We calculated the lattice parameter a, extinction coefficient at 589 nm and reflectance at 589 nm of 11 crystals of space group I-4 with HSE06, using VASP, and the results are listed below.

```
crystal      a (Å)  extinction coefficient at 589 nm  reflectance at 589 nm (%)
Mg2SiSnAs4   5.988                               0.1                      30.14
CuAgHgSiSe4  5.831                               0.3                      25.24
AlGaAu2Se4   5.902                               0.2                      24.82
ZnCuAgSiSe4  5.600                               0.1                      21.95
AlGaAg2Se4   6.018                               0.1                      21.38
Sc2CuAgS4    5.598                               0.0                      18.73
Li2AlGaSe4   5.868                               0.0                      15.59
Zn4SiGeO8    7.101                               0.0                       6.96
GeSnO4       5.451                               0.0                       4.85
TiGeO4       5.644                               0.0                       4.75
SiGeO4       5.039                               0.0                       3.70
```

Mg2SiSnAs4 comes out on top in reflectance at 589 nm, at 30.14 %, while SiGeO4 sits at the bottom with 3.70 %. On the whole, a higher extinction coefficient at 589 nm goes with a higher reflectance at 589 nm in this table. Expect some exceptions. Not every pair follows this. For AlGaAu2Se4 the extinction coefficient at 589 nm is 0.2 and the reflectance at 589 nm is 24.82 %. For Mg2SiSnAs4 they are 0.1 and 30.14 %. So the higher extinction coefficient at 589 nm here comes with the lower reflectance at 589 nm. Taking only the 4 crystals that contain germanium, the mean reflectance at 589 nm comes to 5.06 %. The rest of the table gives 22.55 %.